Recorded below are the distance to the site's neighbours and substitution energy of 16 gallium-doped crystals. Every value was calculated with PET-OMat-S using UPET 0.3.1.

<table>
<tr><th>crystal</th><th>crystal structure</th><th>defect</th><th>mean distance to neighbours (Å)</th><th>substitution energy (eV)</th></tr>
<tr><td>ScAlO3</td><td>R3c</td><td>Ga-doped, cell of 40 atoms</td><td>2.01</td><td>3.1</td></tr>
<tr><td>Si3N4</td><td>P6_3/m</td><td>Ga-doped, cell of 28 atoms</td><td>1.89</td><td>3.1</td></tr>
<tr><td>Mg3ZnO4</td><td>Cmmm</td><td>Ga-doped, cell of 32 atoms</td><td>2.19</td><td>1.5</td></tr>
<tr><td>Co3Si</td><td>P6_3/mmc</td><td>Ga-doped, cell of 24 atoms</td><td>2.51</td><td>0.9</td></tr>
<tr><td>FeSi</td><td>CsCl type</td><td>Ga-doped, cell of 32 atoms</td><td>2.44</td><td>0.8</td></tr>
<tr><td>Sr4SnO6</td><td>R-3c</td><td>Ga-doped, cell of 44 atoms</td><td>2.10</td><td>0.8</td></tr>
<tr><td>CoSi2</td><td>fluorite</td><td>Ga-doped, cell of 24 atoms</td><td>2.38</td><td>0.6</td></tr>
<tr><td>AlCo2Si2</td><td>P-3m1</td><td>Ga-doped, cell of 30 atoms</td><td>2.40</td><td>0.6</td></tr>
<tr><td>Si7Ge</td><td>R3m</td><td>Ga-doped, cell of 32 atoms</td><td>2.39</td><td>0.4</td></tr>
<tr><td>Al5W</td><td>P6_322</td><td>Ga-doped, cell of 36 atoms</td><td>2.80</td><td>0.3</td></tr>
<tr><td>Si5Ge3</td><td>P3m1</td><td>Ga-doped, cell of 32 atoms</td><td>2.43</td><td>0.3</td></tr>
<tr><td>InPd3</td><td>I4/mmm</td><td>Ga-doped, cell of 32 atoms</td><td>2.81</td><td>0.0</td></tr>
<tr><td>Cu2O</td><td>Pn-3m</td><td>Ga-doped, cell of 24 atoms</td><td>2.18</td><td>-0.1</td></tr>
<tr><td>LiAg2</td><td>P-3m1</td><td>Ga-doped, cell of 27 atoms</td><td>2.83</td><td>-0.1</td></tr>
<tr><td>BaAl4</td><td>I4/mmm</td><td>Ga-doped, +1.5% biaxial strain in the (001) plane, cell of 25 atoms</td><td>2.71</td><td>-0.3</td></tr>
<tr><td>Co</td><td>hcp</td><td>Ga-doped, cell of 36 atoms</td><td>2.53</td><td>-0.4</td></tr>
</table>

The distance to the site's neighbours and the substitution energy broadly run against each other: crystals whose distance to the site's neighbours is larger mostly have a lower substitution energy. An exception is Ga-doped Co3Si: its distance to the site's neighbours is larger than that of Ga-doped Cu2O (2.51 Å against 2.18 Å), yet its substitution energy is higher (0.9 eV against -0.1 eV). The distance to the site's neighbours hardly separates Ga-doped Mg3ZnO4 (2.19 Å) from Ga-doped Cu2O (2.18 Å), yet the substitution energy does, at 1.5 eV and -0.1 eV.

The defects considered carry no charge. Their energies are stated for atoms exchanged with the pure elements.